# Lattice parameter a and density of crystals with the rock-salt structure: calculated values

The table lists the lattice parameter a and density of 11 crystals with the rock-salt structure, calculated with SevenNet-0 in SevenNet 0.13.0. The mean atomic mass in the table was obtained directly from the formula and not from the calculations.

```
crystal  a (Å)  mean atomic mass (u)  density (g/cm³)
MnN      4.124                 34.47             6.53
KCl      6.372                 37.27             1.91
CoO      4.286                 37.47             6.32
CdS      5.506                 72.23             5.75
GaAs     5.357                 72.32             6.25
SiSn     5.652                 73.40             5.40
NaI      6.513                 74.95             3.60
CsF      6.120                 75.95             4.40
NbGe     5.208                 82.77             7.79
SnSb     6.204                120.23             6.69
NdSb     4.532                133.00             6.71
```

The density ranged from 1.91 g/cm³ for KCl to 7.79 g/cm³ for NbGe. The lattice parameter a tended to fall as the density rose.

Against this tendency, the density of NbGe (7.79 g/cm³) exceeded that of MnN (6.53 g/cm³), while the lattice parameter a of NbGe, at 5.208 Å, was larger than that of MnN, at 4.124 Å. The crystals SnSb and NdSb had nearly the same density (6.69 g/cm³ and 6.71 g/cm³) but clearly different values of lattice parameter a (6.204 Å and 4.532 Å).